### Computed mean nearest-neighbour distance and surface energy for films that contain zinc

For 16 films that contain zinc, I ran PET-OMAD-S calculations in UPET and collected the mean nearest-neighbour distance and surface energy in the table below.

| crystal | crystal structure | film | mean nearest-neighbour distance (Å) | surface energy (J/m²) |
|---|---|---|---|---|
| ZnHgTeSe(11-20) | R3m | 8.8 Å | 2.53 | 0.117 |
| ZnTe(110) | zinc blende | 4.3 Å | 2.56 | 0.276 |
| Zn3Se2S(11-20) | P3m1 | 4.0 Å | 2.31 | 0.345 |
| ZnSnO3(0001) | R-3 | 4.7 Å | 1.93 | 0.448 |
| MgZn2Te2Se(100) | Imm2 | 8.5 Å | 2.52 | 0.301 |
| MgZn2SeS2(11-20) | P3m1 | 5.9 Å | 2.32 | 0.466 |
| Mg2ZnO3(100) | C2/m | 6.4 Å | 2.10 | 0.857 |
| Zn2TeS(11-20) | R3m | 4.0 Å | 2.33 | 0.240 |
| ZnCu2PbS4(100) | I-4 | 11.1 Å | 2.26 | 0.592 |
| Mg2Zn3S5(11-20) | R3m | 5.8 Å | 2.30 | 0.544 |
| Zn2AsBr(11-20) | R3m | 10.1 Å | 2.40 | 0.218 |
| ZnSe(10-10) | wurtzite | 7.0 Å | 2.37 | 0.345 |
| Zn5SeS4(010) | Cm | 3.8 Å | 2.25 | 0.395 |
| Zn2CdSe3(11-20) | P3m1 | 4.1 Å | 2.40 | 0.290 |
| MgZn4Te5(11-20) | R3m | 6.6 Å | 2.61 | 0.331 |
| ZnO(10-10) | wurtzite | 5.7 Å | 1.87 | 0.916 |

There is a tendency for the mean nearest-neighbour distance to be smaller where the surface energy is higher. MgZn4Te5(11-20) and Zn2AsBr(11-20) go against this: the surface energy of MgZn4Te5(11-20) is higher (0.331 J/m² against 0.218 J/m²), yet its mean nearest-neighbour distance is larger (2.61 Å against 2.40 Å). ZnO(10-10) has the highest surface energy in the table at 0.916 J/m², and ZnHgTeSe(11-20) the lowest surface energy at 0.117 J/m².